## Calculated mean nearest-neighbour distance, formation energy and band gap of crystals that contain selenium

The following table contains the calculated mean nearest-neighbour distance, formation energy and band gap for 8 crystals that contain selenium. All values were obtained with AM05 in VASP.

| crystal | structure | mean nearest-neighbour distance (Å) | formation energy (eV/atom) | band gap (eV) |
|---|---|---|---|---|
| Zn5Se2S3 | I-4m2 | 2.3662 | -0.7130 | 1.7 |
| CsBSe3 | P2_1/c | 2.3805 | -0.5852 | 1.7 |
| Cd5Se2S3 | I-4m2 | 2.5704 | -0.5772 | 0.8 |
| AlGaSe3 | Cm | 2.4423 | -0.6002 | 0.7 |
| Cd4TeSe3 | Pmm2 | 2.6712 | -0.5331 | 0.4 |
| NbBiSe4 | Cmmm | 2.6100 | -0.3137 | 0.0 |
| SnPb3Se4 | Pm-3m | 3.0438 | -0.4971 | 0.0 |
| GeBi2Te2Se2 | I-4m2 | 2.9243 | -0.1095 | 0.0 |

The band gap tended to be smaller where the mean nearest-neighbour distance was larger, with some exceptions. For Cd5Se2S3 and AlGaSe3, the relation was reversed: Cd5Se2S3 had the larger mean nearest-neighbour distance (2.5704 Å, compared with 2.4423 Å), yet its band gap (0.8 eV) was larger than that of AlGaSe3 (0.7 eV).

Band gaps calculated with AM05 are usually smaller than measured ones.